**Shear modulus and longitudinal speed of sound of crystals of the Cu3Au type that contain yttrium**

For 8 crystals of the Cu3Au type that contain yttrium, the shear modulus and longitudinal speed of sound were calculated with PBEsol in VASP. The results are listed in the table below.

```
crystal  shear modulus (GPa)  longitudinal speed of sound (km/s)
La3Y                      20                                3.07
YNi3                      59                                5.16
YSn3                      21                                3.56
LaY3                      20                                3.50
YAl3                      66                                6.71
YGa3                      44                                4.50
YPt3                      88                                4.33
YIn3                      30                                3.70
```

Sorted by longitudinal speed of sound, the crystals fall roughly into the same order by shear modulus. A higher longitudinal speed of sound usually comes with a higher shear modulus. YNi3 and YPt3 run against this tendency. Although the longitudinal speed of sound of YNi3 is higher, 5.16 km/s as against 4.33 km/s, its shear modulus (59 GPa) is lower than that of YPt3 (88 GPa).